# Calculated density of states near the Fermi level and work function of films with (10-10) faces

The table lists the density of states near the Fermi level and work function of 6 films with (10-10) faces, calculated with LDA in GPAW. All values refer to crystal structures that had been relaxed with PBE in an earlier step.

| crystal | crystal structure | film | DOS within 0.2 eV of the Fermi level (states/eV per atom) | work function (eV) |
|---|---|---|---|---|
| TiAl(10-10) | P-3m1 | 10.2 Å | 1.03 | 4.22 |
| Ta2N(10-10) | CdI2 type | 5.4 Å | 0.99 | 4.25 |
| TaN(10-10) | P-62m | 15.1 Å | 0.38 | 4.26 |
| FeGe(10-10) | P6/mmm | 15.7 Å | 0.95 | 4.69 |
| Al3Cu2(10-10) | P-3m1 | 14.4 Å | 0.33 | 4.80 |
| InP(10-10) | NiAs type | 6.7 Å | 0.49 | 5.45 |

Work function and density of states near the Fermi level are negatively correlated in this set: crystals whose work function is larger mostly have a lower density of states near the Fermi level. The trend does not hold for FeGe(10-10) and TaN(10-10). Although the work function of FeGe(10-10), 4.69 eV, is larger than that of TaN(10-10), 4.26 eV, the density of states near the Fermi level of FeGe(10-10) (0.95 states/eV per atom) is higher than that of TaN(10-10) (0.38 states/eV per atom). Among these crystals, TiAl(10-10) has the highest density of states near the Fermi level (1.03 states/eV per atom) and Al3Cu2(10-10) the lowest density of states near the Fermi level (0.33 states/eV per atom).